Calculated band gaps of crystals that contain oxygen

Listed below are 10 crystals that contain oxygen with their band gaps, calculated in FLEUR at the LDA level. The structures used here come from a prior relaxation with PBE. The calculations do not determine the mean atomic mass, which the formula gives.

```
crystal    structure  band gap (eV)  mean atomic mass (u)
TiSnPb2O6        R3m          2.502                  67.7
Zr2NbO6        P-3m1          0.000                  41.3
PrTiO3          R-3c          0.000                  47.4
Na2TaNbO6       P4/m          1.859                  41.6
MgZnHg2O4       Pmmm          0.000                  69.4
LaYGa2O6      P4/mmm          2.937                  46.3
KLaTi2O6        Amm2          2.039                  37.0
TiSi3O8         C2/m          1.617                  21.7
SrO        rock salt          3.173                  51.8
TaInPb2O6     P4/mmm          1.552                  80.6
```

Within this table, knowing the mean atomic mass of a crystal does not indicate its band gap. A similar mean atomic mass does not imply a similar band gap: Zr2NbO6 has 41.3 u and 0.000 eV, Na2TaNbO6 has 41.6 u and 1.859 eV.